## Crystals that contain selenium compared by elastic constant C44, Debye temperature and minimum direct gap

This table gathers the elastic constant C44, Debye temperature and minimum direct gap of 7 crystals that contain selenium, all computed at the PBEsol level with GPAW 26.7.0.

```
crystal            C44 (GPa)  elastic Debye temperature (K)  minimum direct gap (eV)
MgCdSe2 (P-4m2)        21.92                            204                    1.430
Sr3GeSe4 (Pm-3m)       18.80                            264                    0.995
GeSnTeSe (R3m)         41.10                            243                    0.230
MgHgTeSe (R3m)         11.23                            163                    0.291
ZnHgSeS (R3m)          18.53                            203                    0.231
ZrSeO (P4/nmm)         98.85                            476                    0.422
MgZn2SeS2 (I-4m2)      34.89                            311                    1.935
```

Of all the entries, ZrSeO shows the highest Debye temperature and MgHgTeSe the lowest: 476 K against 163 K. Crystals with a higher Debye temperature tend, on the whole, to have a higher elastic constant C44 as well. One departure from the rule concerns Sr3GeSe4 and MgCdSe2. Although Sr3GeSe4 has the higher Debye temperature (264 K, compared with 204 K), its elastic constant C44 of 18.80 GPa is lower than the 21.92 GPa of MgCdSe2.